We used VASP with r2SCAN+rVV10 to calculate the band gaps of 7 crystals of space group P4/m. The table shows what came out. For the crystal structures we relied on a previous relaxation done with PBE. The mean atomic mass in the table is not a calculated result, since it follows directly from the formula.

```
crystal,band gap (eV),mean atomic mass (u)
FeCoMo4B4,0.00,54.18
Li2TaNbO6,2.43,38.37
KNa2SbBr6,0.91,68.63
Li2TaSbO6,2.14,41.26
Li2BiSbO6,0.19,44.06
KNa2SbI6,0.42,96.82
KNa2SbCl6,1.33,41.95
```

Li2TaNbO6 comes out with the largest band gap in the table, 2.43 eV, while FeCoMo4B4 has the smallest, 0.00 eV. Crystals with a higher mean atomic mass mostly have a smaller band gap. One case that goes against this is KNa2SbBr6 compared with Li2BiSbO6. With a mean atomic mass of 68.63 u against 44.06 u, KNa2SbBr6 has the higher mean atomic mass, but its band gap of 0.91 eV is larger than the 0.19 eV of Li2BiSbO6. In KNa2SbCl6 1.33 eV, KNa2SbBr6 0.91 eV, KNa2SbI6 0.42 eV, only one element is replaced, each time by the one below it in the same group, and the band gap keeps falling. The 3 crystals that contain oxygen have a mean band gap of 1.59 eV, compared with 0.67 eV for the others.